Calculated maximum shift of a host atom, outward shift of the neighbours, defect formation energy and density of states near the Fermi level of point defects in crystals that contain hafnium

Using the unnamed code at the PBEsol level, we calculated the maximum shift of a host atom, outward shift of the neighbours, defect formation energy and density of states near the Fermi level of 16 point defects in crystals that contain hafnium. The results are tabulated below.

| crystal | crystal structure | defect | max. shift of a host atom (Å) | mean outward shift of neighbours (Å) | defect formation energy (eV) | DOS within 0.4 eV of the Fermi level (states/eV per atom) |
|---|---|---|---|---|---|---|
| HfTi4N4 | I4/m | Ti-on-Hf antisite, cell of 36 atoms | 0.060 | -0.06 | -0.2 | 0.46 |
| ZrHf2Ti2N5 | C2/m | Hf-on-Ti antisite, cell of 30 atoms | 0.047 | 0.02 | 0.0 | 0.37 |
| Hf2Au | I4/mmm | Au vacancy, −0.75% biaxial strain in the (001) plane, cell of 26 atoms | 0.046 | -0.01 | 0.9 | 0.54 |
| Hf3N2 | R-3m | Hf vacancy (6-fold site), cell of 34 atoms | 0.111 | 0.11 | 1.0 | 0.49 |
| HfZn2 | cubic Laves | Hf-on-Zn antisite, cell of 24 atoms | 0.097 | 0.09 | 1.4 | 0.88 |
| ZrHfSbAs | P6_3mc | Sb-on-As antisite, cell of 32 atoms | 0.158 | 0.14 | 1.6 | 0.30 |
| HfRh3 | Cu3Au type | Rh vacancy, cell of 31 atoms | 0.052 | -0.01 | 1.7 | 0.97 |
| ZrHfTaSe6 | – | Se vacancy (next to 2 Ta and 1 Zr), sheet, cell of 26 atoms | 0.490 | 0.40 | 2.4 | 0.34 |
| ZrHfTi4N6 | C2/m | N vacancy (next to 1 Hf, 3 Ti and 2 Zr), cell of 23 atoms | 0.088 | 0.05 | 3.0 | 0.39 |
| HfRe2 | P6_3/mmc | Re vacancy (site 1 of 2), cell of 35 atoms | 0.082 | -0.08 | 3.3 | 0.85 |
| Hf2Ti5N7 | C2/m | Hf vacancy, cell of 27 atoms | 0.174 | 0.05 | 3.5 | 0.35 |
| MgHf2IN3 | P4/mmm | N vacancy (6-fold site), cell of 27 atoms | 0.240 | 0.08 | 3.8 | 0.23 |
| HfTi3Si8 | C222 | Ti vacancy (site 2 of 2), cell of 35 atoms | 0.128 | -0.04 | 4.1 | 0.40 |
| HfTiN | Cmmm | N vacancy (next to 2 Hf and 4 Ti), cell of 23 atoms | 0.093 | 0.04 | 4.4 | 0.58 |
| Hf2Ti3C2N3 | R3m | Ti vacancy (site 3 of 3), cell of 39 atoms | 0.093 | 0.08 | 6.4 | 0.28 |
| Hf2CN | P-3m1 | Hf vacancy, cell of 35 atoms | 0.134 | 0.11 | 6.5 | 0.30 |

The maximum shift of a host atom and the outward shift of the neighbours broadly move together: crystals with a larger maximum shift of a host atom mostly show a larger outward shift of the neighbours. The Ti vacancy in HfTi3Si8 and the N vacancy in ZrHfTi4N6 go against this tendency. The Ti vacancy in HfTi3Si8 has the larger maximum shift of a host atom (0.128 Å against 0.088 Å), yet its outward shift of the neighbours is smaller (-0.04 Å against 0.05 Å).

The energies below are for neutral defects, taking the pure elements as the source and sink of the exchanged atoms.